## Table of mean nearest-neighbour distance, density and formation energy for crystals that contain antimony

Calculations with MACE-MPA-0, performed in MACE, yield the mean nearest-neighbour distance, density and formation energy of the 8 crystals that contain antimony listed below. Mean atomic masses are included for reference. They are fixed by the formula and are not calculated quantities. The calculations do not show which of these crystals can actually be prepared. Some have been described only theoretically.

| crystal | structure | mean nearest-neighbour distance (Å) | density (g/cm³) | mean atomic mass (u) | formation energy (eV/atom) |
|---|---|---|---|---|---|
| PdSb | NiAs type | 2.7884 | 9.0 | 114.09 | -0.4483 |
| AlIn5Sb6 | Cm | 2.7979 | 5.3 | 110.97 | -0.1231 |
| Ga4SbAs2P | Cm | 2.4525 | 5.0 | 72.68 | -0.2946 |
| Ba2LaSbO6 | C2/m | 2.2143 | 6.3 | 63.13 | -2.7771 |
| Li2BiSbS4 | P4/mmm | 2.6710 | 4.7 | 59.11 | -0.6468 |
| Al6Sb3As2P | Cm | 2.4836 | 3.8 | 59.00 | -0.3040 |
| LaCd2SbO6 | R-3 | 2.1064 | 6.6 | 58.15 | -1.9695 |
| B3SbP4 | P-4m2 | 2.0713 | 3.9 | 34.76 | -0.1011 |

The mean atomic mass and the mean nearest-neighbour distance tend to rise together across the table. The tendency does not hold for Ga4SbAs2P and Li2BiSbS4. With a mean atomic mass of 72.68 u, Ga4SbAs2P exceeds Li2BiSbS4 (59.11 u), but the mean nearest-neighbour distance of Ga4SbAs2P, 2.4525 Å, is smaller than that of Li2BiSbS4, 2.6710 Å. The mean atomic mass hardly distinguishes Li2BiSbS4 from LaCd2SbO6 (59.11 u against 58.15 u). The mean nearest-neighbour distance, however, is 2.6710 Å for Li2BiSbS4 and 2.1064 Å for LaCd2SbO6.